**Band gaps calculated for crystals that contain bromine**

Listed below are the band gaps of 13 crystals that contain bromine. The values were calculated with GPAW 26.7.0 at the PBE level. Structural relaxation was performed separately, using PBEsol, before the properties were computed. Unlike the other quantities, the mean atomic mass is fixed by the chemical formula and requires no calculation.

```
crystal,mean atomic mass (u),band gap (eV)
Li2Al2P2IBr (P3m1),42.1,0.000
TiNbBr2N2 (P-6m2),54.8,0.000
Li3WBr6 (Fm-3m),68.4,0.000
CsAuBr3 (I4/mmm),113.9,0.342
Cs2LiBiBr6 (P4/mmm),96.1,0.673
Sb3Se4Br (C2/m),95.1,0.708
Cs2AgBiI5Br (I4mm),129.7,0.719
Cs2Sn2Br3Cl3 (P4mm),84.9,0.757
CsAgPb2Br6 (P4/mmm),113.5,0.862
Au4BrCl3 (Imm2),121.8,1.867
PbBr2 (rutile),122.3,2.473
Rb2Ca2BrCl5 (Cmmm),50.8,4.785
SrBrF (P4/nmm),62.2,5.287
```

Averaged over the 3 crystals that contain lithium, the band gap amounts to 0.224 eV. The average over the rest of the table is 1.780 eV. The band gap and the mean atomic mass of the listed crystals do not appear to be correlated in any clear way.